**A table of outward shift of the neighbours and maximum atomic spin moment for point defects in crystals that contain nitrogen**

For 14 point defects in crystals that contain nitrogen we list here the outward shift of the neighbours and maximum atomic spin moment, which were obtained from calculations with PBE, carried out in VASP.

| crystal | crystal structure | defect | mean outward shift of neighbours (Å) | max. spin moment of an atom (μB) |
|---|---|---|---|---|
| Si3N4 | I-43d | Si vacancy, cell of 27 atoms | 0.14 | 0.44 |
| ScAl2InN4 | P3m1 | Al vacancy (site 2 of 2), cell of 31 atoms | 0.34 | 0.49 |
| Ge3N4 | I-43d | N vacancy, cell of 27 atoms | -0.08 | 0.10 |
| Al5GaN6 | Cm | N vacancy (site 6 of 6), cell of 35 atoms | -0.03 | 0.18 |
| InN | wurtzite | In vacancy, cell of 35 atoms | 0.25 | 0.47 |
| B3PN2 | Cm | P vacancy (site 2 of 2), cell of 35 atoms | -0.15 | 0.17 |
| Al4PN3 | Pm | Al vacancy (site 4 of 4), +1.5% biaxial strain in the (001) plane, cell of 31 atoms | 0.44 | 0.27 |
| In4PN3 | P-43m | In vacancy, cell of 31 atoms | 0.15 | 0.50 |
| Si4GeSnN8 | Pm | N vacancy (site 1 of 8), cell of 27 atoms | -0.10 | 0.18 |
| Si3Ge3N8 | C2 | N vacancy (site 3 of 4), cell of 27 atoms | -0.04 | 0.20 |
| YAl2GaN4 | P-42m | Y vacancy, cell of 31 atoms | 0.01 | 0.44 |
| Al2GaInN4 | P-42m | In vacancy, cell of 31 atoms | 0.05 | 0.43 |
| Sc4AlN5 | R-3m | Sc vacancy (site 2 of 2), cell of 39 atoms | 0.12 | 0.11 |
| Ba2Zr2N3F3 | P-4m2 | F vacancy (4-fold site), cell of 29 atoms | -0.06 | 0.14 |

A tendency can be seen between the two properties, in that a larger outward shift of the neighbours usually comes with a larger maximum atomic spin moment. A departure from this tendency is seen for the Sc vacancy in Sc4AlN5 and the N vacancy in Si3Ge3N8. Of the two, the Sc vacancy in Sc4AlN5 has the larger outward shift of the neighbours, 0.12 Å compared with -0.04 Å, whereas its maximum atomic spin moment, 0.11 μB, is smaller than the 0.20 μB of the N vacancy in Si3Ge3N8. A mean outward shift of the neighbours of -0.07 Å is found for the 3 crystals that contain germanium, and of 0.11 Å for the rest. Among these crystals the outward shift of the neighbours is largest for the Al vacancy in Al4PN3, at 0.44 Å, and smallest for the P vacancy in B3PN2, at -0.15 Å.